Results for crystals of space group P2/m: densities of states near the Fermi level

I used VASP 6.6.1 with LDA to calculate the densities of states near the Fermi level for 7 crystals of space group P2/m. The table gives the values I obtained. All structures were taken from an earlier relaxation with PBE+D3(BJ). I did not calculate the mean atomic mass, since it can be worked out from the chemical formula alone.

| crystal | DOS within 0.2 eV of the Fermi level (states/eV per atom) | mean atomic mass (u) |
|---|---|---|
| VBiTe4 | 0.62 | 128.39 |
| HfPtTe4 | 0.41 | 147.33 |
| ZrTiTe4 | 0.40 | 108.25 |
| ZrTiTe2Se2 | 0.32 | 92.04 |
| TiSnSe4 | 0.31 | 80.41 |
| HfTiTe2Se2 | 0.30 | 106.58 |
| PdPtS4 | 0.24 | 71.62 |

The density of states near the Fermi level ranges from 0.24 states/eV per atom for PdPtS4 to 0.62 states/eV per atom for VBiTe4. As far as I can see, the density of states near the Fermi level tends to be higher where the mean atomic mass is higher, with some exceptions. For HfPtTe4 and VBiTe4, the relation is reversed. The mean atomic mass of HfPtTe4 is higher (147.33 u against 128.39 u), but its density of states near the Fermi level is lower (0.41 states/eV per atom against 0.62 states/eV per atom). Averaged over the 3 crystals that contain selenium, the density of states near the Fermi level is 0.31 states/eV per atom. For the remaining crystals the average is 0.42 states/eV per atom.